The distance to the site's neighbours and maximum gap near the Fermi level of point defects in crystals that contain sulfur

Calculated with PBEsol in VASP, the distance to the site's neighbours and maximum gap near the Fermi level of 12 point defects in crystals that contain sulfur are set out below.

| crystal | crystal structure | defect | mean distance to neighbours (Å) | max. gap near the Fermi level (eV) |
|---|---|---|---|---|
| SrS | rock salt | I-doped, cell of 32 atoms | 3.1817 | 2.251 |
| NaS | Cmcm | 25% Ca, +1.5% biaxial strain in the (11-20) plane | 2.8937 | 0.547 |
| YCuSO | Pmm2 | F-doped, +1.6% biaxial strain in the (001) plane, cell of 32 atoms | 2.6686 | 0.201 |
| LuSF | R-3m | 25% Zr | 2.6257 | 1.147 |
| Zn5SeS4 | R3m | 25% Cl | 2.6252 | 0.269 |
| Ag2S | Cmcm | Au-doped, cell of 24 atoms | 2.5784 | 0.807 |
| MgS | P6_3mc | Se-doped, cell of 48 atoms | 2.5382 | 3.179 |
| KCSN | Pbcm | 25% Ca | 2.4915 | 3.012 |
| MoS2 | – | 25% Re, sheet | 2.3857 | 1.733 |
| Zn6SeS5 | P3m1 | P-doped, cell of 48 atoms | 2.2883 | 1.530 |
| LiPt2S3 | R-3m | 12.5% Co | 2.1942 | 0.354 |
| MnS | R-3m | N-doped, cell of 28 atoms | 2.0312 | 0.485 |

No clear pattern links the distance to the site's neighbours to the maximum gap near the Fermi level in these data.